We use VASP to calculate, with r2SCAN, the maximum atomic spin moment and band gap of 7 sheets that contain selenium. The table collects the results. Before these calculations, we relax the crystal structures with PBE.

| crystal | max. spin moment of an atom (μB) | band gap (eV) |
|---|---|---|
| La2MnTe2Se2 | 4.450 | 1.55 |
| MnBi2Te2Se2 | 4.363 | 1.07 |
| MnSb2Te2Se2 | 4.320 | 0.77 |
| VSeS | 1.135 | 0.63 |
| ZrVSe4 | 1.444 | 0.00 |
| Ti2ReSn2Se10 | 1.001 | 0.00 |
| HfVSe3S | 1.448 | 0.00 |

Crystals with a larger band gap mostly have a larger maximum atomic spin moment as well. The tendency fails for VSeS against HfVSe3S: the band gap of VSeS is larger (0.63 eV versus 0.00 eV), and still its maximum atomic spin moment is smaller (1.135 μB versus 1.448 μB).